The table lists the work function, surface energy and band gap of 19 films with (100) faces that contain tellurium, as calculated with PBEsol in VASP 6.6.1.

| crystal | crystal structure | film | work function (eV) | surface energy (J/m²) | band gap (eV) |
|---|---|---|---|---|---|
| ZrSiTe(100) | P4/nmm | 7.4 Å | 4.5 | 1.58 | 0.000 |
| TiAsTe(100) | Immm | 7.1 Å | 4.6 | 1.24 | 0.000 |
| LaSbTe(100) | P4/nmm | 6.5 Å | 4.3 | 1.00 | 0.000 |
| Rh3Te2(100) | Cmcm | 3.7 Å | 4.6 | 0.71 | 0.000 |
| LaTe2(100) | Pma2 | 15.8 Å | 4.4 | 0.68 | 0.000 |
| InTe(100) | C2/m | 11.5 Å | 4.3 | 0.46 | 0.000 |
| ZnNiAs2Te2(100) | Pmn2_1 | 6.5 Å | 4.5 | 0.43 | 0.000 |
| In2Te5(100) | I4/m | 4.0 Å | 5.6 | 0.37 | 0.000 |
| In2Te(100) | C2/m | 12.9 Å | 4.4 | 0.36 | 0.000 |
| AuBiTe4(100) | P2/m | 5.9 Å | 5.0 | 0.36 | 0.000 |
| Pd2TeSe3(100) | P2_1 | 6.3 Å | 4.9 | 0.34 | 0.000 |
| GaIn2Te3(100) | C2/m | 12.8 Å | 4.4 | 0.31 | 0.000 |
| Na2LiTe3(100) | Cmcm | 14.1 Å | 3.8 | 0.30 | 0.000 |
| Tl2SnPbTe4(100) | C2/m | 22.2 Å | 4.2 | 0.30 | 0.000 |
| Sb2Te3(100) | Immm | 6.5 Å | 4.7 | 0.29 | 0.000 |
| Au2SnTe3(100) | Imm2 | 4.6 Å | 4.8 | 0.23 | 0.000 |
| ZrWTe8(100) | P422 | 13.0 Å | 4.8 | 0.22 | 0.000 |
| Nb2Te3(100) | C2/m | 6.2 Å | 4.6 | 0.16 | 0.000 |
| PtSnTe4(100) | C2/m | 21.9 Å | 4.6 | 0.14 | 0.000 |

Among the crystals listed, ZrSiTe(100) has the highest surface energy, at 1.58 J/m², and PtSnTe4(100) the lowest, at 0.14 J/m². The surface energy and the work function vary largely independently of each other in the table.